None of the numbers below were measured. The band gap and mean nearest-neighbour distance of these 10 crystals that contain fluorine were calculated with PBEsol in SIESTA 5.4.2.

| crystal | structure | band gap (eV) | mean nearest-neighbour distance (Å) |
|---|---|---|---|
| Cs2NaYF6 | Fm-3m | 7.11 | 2.3843 |
| Cs2NaInF6 | Fm-3m | 5.31 | 2.3350 |
| CaCdF4 | R-3m | 4.34 | 2.3436 |
| YInF6 | P4/mmm | 4.05 | 2.1076 |
| Cs2PtF6 | P-3m1 | 2.56 | 2.2119 |
| PbBrF | P4/nmm | 2.48 | 2.7475 |
| Cs2PdF6 | Fm-3m | 2.18 | 2.1959 |
| Zr2Pb2N3F3 | Pmmm | 0.00 | 2.2607 |
| CrNF | Cmmm | 0.00 | 1.9071 |
| SrHgF3 | R3c | 0.00 | 2.4215 |

There is no clear trend linking mean nearest-neighbour distance and band gap among these crystals. PbBrF has the largest mean nearest-neighbour distance in the table, at 2.7475 Å, and CrNF the smallest, at 1.9071 Å.